For 12 crystals of two elements, the table gives the maximum atomic spin moments as obtained from PBE calculations carried out with GPAW. The crystal structures used here had been relaxed beforehand with PBEsol. No calculation enters the mean atomic mass. It follows from the formula of each crystal.

```json
[
  {"crystal": "AlNi3", "structure": "P-6m2", "max. spin moment of an atom (μB)": 0.38, "mean atomic mass (u)": 50.77},
  {"crystal": "HfMn2", "structure": "P6_3/mmc", "max. spin moment of an atom (μB)": 0.73, "mean atomic mass (u)": 96.12},
  {"crystal": "Ni3Pd", "structure": "Cu3Au type", "max. spin moment of an atom (μB)": 0.73, "mean atomic mass (u)": 70.62},
  {"crystal": "ZrMn2", "structure": "P6_3/mmc", "max. spin moment of an atom (μB)": 0.93, "mean atomic mass (u)": 67.03},
  {"crystal": "Li11Co2", "structure": "I-43m", "max. spin moment of an atom (μB)": 1.22, "mean atomic mass (u)": 14.94},
  {"crystal": "AlCo3", "structure": "Cu3Au type", "max. spin moment of an atom (μB)": 1.31, "mean atomic mass (u)": 50.95},
  {"crystal": "HfFe2", "structure": "cubic Laves", "max. spin moment of an atom (μB)": 1.73, "mean atomic mass (u)": 96.73},
  {"crystal": "GaFe3", "structure": "P6_3/mmc", "max. spin moment of an atom (μB)": 2.06, "mean atomic mass (u)": 59.31},
  {"crystal": "Fe7Co", "structure": "Im-3m", "max. spin moment of an atom (μB)": 2.33, "mean atomic mass (u)": 56.23},
  {"crystal": "MnZn3", "structure": "Cmmm", "max. spin moment of an atom (μB)": 2.65, "mean atomic mass (u)": 62.77},
  {"crystal": "Fe3Pd", "structure": "Fm-3m", "max. spin moment of an atom (μB)": 2.83, "mean atomic mass (u)": 68.49},
  {"crystal": "MnTe", "structure": "Cmcm", "max. spin moment of an atom (μB)": 3.57, "mean atomic mass (u)": 91.27}
]
```

If the crystals are sorted by maximum atomic spin moment, their mean atomic mass shows no clear pattern. The largest maximum atomic spin moment in the table belongs to MnTe (3.57 μB), the smallest to AlNi3 (0.38 μB).